For 15 films that contain nickel, this entry gives mean nearest-neighbour distance and work function as obtained from r2SCAN calculations in the unnamed code.

```
crystal,crystal structure,film,mean nearest-neighbour distance (Å),work function (eV)
Ca5Co6Ni4Si10(100),–,"10 Å, Ni at the surface",2.373,4.1
Al3NiRu(110),I4mm,6.5 Å,2.474,4.7
Ni2PdPtSi2Ge2(010),–,"12 Å, Pd at the surface",2.354,4.3
Ni3Si(311),Cu3Au type,4.2 Å,2.239,4.9
Al2CoNi(001),P2_1,13.7 Å,2.367,4.5
Al4Ni5Cu(110),P4/mmm,8.1 Å,2.407,4.8
LaNiBP(100),P4/nmm,10.1 Å,2.159,3.4
Ni2Cu5(110),–,"9 Å, Ni at the surface",2.425,4.4
NiAuSn8(010),C222,5.8 Å,2.686,4.3
InNiPdSb(100),Pmn2_1,3.6 Å,2.480,4.4
Co3Ni2Pt(001),I4_1/amd,21.0 Å,2.482,4.6
MgGa3Ni4(10-10),R-3m,5.9 Å,2.396,4.2
Ni2SiGe(100),–,"9 Å, Ge at the surface",2.328,4.7
MnGaNi2(100),–,"8 Å, Mn at the surface",2.465,4.5
NiCu(110),P4/mmm,3.4 Å,2.389,4.9
```

Sorting the table by mean nearest-neighbour distance does not bring the work functions into any clear order.